**Values of formation energy and volume per atom for crystals that contain aluminium**

In the following table, 10 crystals that contain aluminium are compared by their formation energy and volume per atom, as calculated with PET-OMAD-S+D3(BJ) in UPET. The mean atomic mass is not a calculated result but follows directly from the chemical formula.

```
crystal     structure  formation energy (eV/atom)  volume per atom (Å³)  mean atomic mass (u)
Al2TeSe           R3m                       -0.38                25.927                  65.1
Al3In2As4P       Imm2                       -0.27                23.634                  64.1
AlBAsN            R3m                       -0.64                12.090                  31.7
AlGa3As3P        Amm2                       -0.31                21.450                  61.5
ScAl4InN6          Cm                       -1.31                11.546                  29.3
ScAlN2           R-3m                       -1.80                 9.501                  25.0
AlGa2As2P        P3m1                       -0.33                21.268                  57.9
AlB3SbAs3         R3m                        0.21                16.547                  50.7
Al2BAs3          P3m1                       -0.05                19.296                  48.3
ScAlN2           P3m1                       -1.61                11.996                  25.0
```

Among these crystals, Al2TeSe shows the largest volume per atom (25.927 Å³), while ScAlN2 (R-3m) shows the smallest (9.501 Å³). As a rule, though with some exceptions, the volume per atom is larger for crystals whose mean atomic mass is higher. Compared with ScAlN2 (P3m1), ScAl4InN6 has a higher mean atomic mass (29.3 u versus 25.0 u) but a smaller volume per atom (11.546 Å³ versus 11.996 Å³), contrary to the general pattern. The 4 crystals that contain nitrogen have a mean volume per atom of 11.283 Å³, compared with 21.354 Å³ for the rest.